**Computed outward shift of the neighbours, maximum shift of a host atom and defect formation energy of silver vacancies in crystals that contain silver**

We calculated outward shift of the neighbours, maximum shift of a host atom and defect formation energy for 9 silver vacancies in crystals that contain silver. The method was PET-OMat-S. The program was UPET. The results are listed below.

| crystal | crystal structure | defect | mean outward shift of neighbours (Å) | max. shift of a host atom (Å) | defect formation energy (eV) |
|---|---|---|---|---|---|
| CaAg | CsCl type | Ag vacancy, cell of 31 atoms | 0.0 | 0.01 | 0.11 |
| Ag | fcc | Ag vacancy, cell of 26 atoms | 0.0 | 0.03 | 0.72 |
| LiAg | P3m1 | Ag vacancy (site 1 of 2), cell of 35 atoms | 0.0 | 0.06 | 0.83 |
| TiAl2Ag | P4/mmm | Ag vacancy, cell of 31 atoms | 0.0 | 0.06 | 0.51 |
| Ag3Sb | Pmmn | Ag vacancy (site 1 of 2), cell of 31 atoms | 0.0 | 0.09 | 0.09 |
| AlAg | P3m1 | Ag vacancy (site 3 of 4), cell of 31 atoms | 0.0 | 0.09 | 0.60 |
| AlCoAg | I4mm | Ag vacancy, cell of 26 atoms | 0.0 | 0.17 | 1.13 |
| Cu3Ag2Se4 | P-43m | Ag vacancy (site 2 of 2), cell of 35 atoms | -0.3 | 0.27 | 0.05 |
| SrNiAgAs2 | I-4m2 | Ag vacancy, +2% biaxial strain in the (001) plane, cell of 24 atoms | -0.4 | 0.36 | -0.52 |

A larger maximum shift of a host atom tends to go with a smaller outward shift of the neighbours. The maximum shift of a host atom ranges from 0.01 Å for the Ag vacancy in CaAg to 0.36 Å for the Ag vacancy in SrNiAgAs2. Defect energies use the pure elements as the reference for exchanged atoms. Every defect is neutral.